### Table of density and mean nearest-neighbour distance for crystals that contain germanium

We calculate the density and mean nearest-neighbour distance of 14 crystals that contain germanium with PBEsol, using the unnamed code, and collect the results in the table below. The formula alone fixes the mean atomic mass, so this column does not come from the calculations.

| crystal | structure | density (g/cm³) | mean nearest-neighbour distance (Å) | mean atomic mass (u) |
|---|---|---|---|---|
| SiGe2PbO8 | P3m1 | 3.14 | 1.700 | 42 |
| ZrHfGe2O8 | I-4 | 7.26 | 1.839 | 45 |
| Si6GeC3 | R3m | 3.33 | 1.963 | 28 |
| Ti2GeSnO6 | P4/mmm | 5.49 | 2.084 | 38 |
| Co5PdSi5Ge | Pmm2 | 7.29 | 2.334 | 51 |
| Ge3P4 | P6_3/m | 3.52 | 2.340 | 49 |
| NiPd2RuGe2 | P-4m2 | 10.15 | 2.427 | 86 |
| PdPt3Si2Ge2 | P1 | 11.99 | 2.445 | 112 |
| Pt2SiGe | Pm | 13.11 | 2.449 | 123 |
| Si2Ge3Sn | I-4m2 | 4.63 | 2.451 | 65 |
| PtSiGe | P4/mmm | 9.65 | 2.516 | 99 |
| Ti2SiGe | Pmmm | 5.49 | 2.615 | 49 |
| Zr3Ti3SiGe2 | P-62m | 6.23 | 2.662 | 66 |
| GeSnTe2 | P4/mmm | 6.50 | 3.055 | 112 |

As the density rises, the mean atomic mass tends to rise too. Compare ZrHfGe2O8 and Si2Ge3Sn: the density is 7.26 g/cm³ for ZrHfGe2O8 and 4.63 g/cm³ for Si2Ge3Sn, while the mean atomic mass is 45 u and 65 u. So ZrHfGe2O8 has the higher density but a lower mean atomic mass. Si2Ge3Sn carries the heavier atoms, yet ZrHfGe2O8 is the denser crystal. This follows from the space each atom takes: 23.5 Å³ in Si2Ge3Sn against 10.3 Å³ in ZrHfGe2O8. The 3 crystals that contain platinum have a mean density of 11.58 g/cm³. The others average 5.73 g/cm³. The density is highest for Pt2SiGe, at 13.11 g/cm³, and lowest for SiGe2PbO8, at 3.14 g/cm³.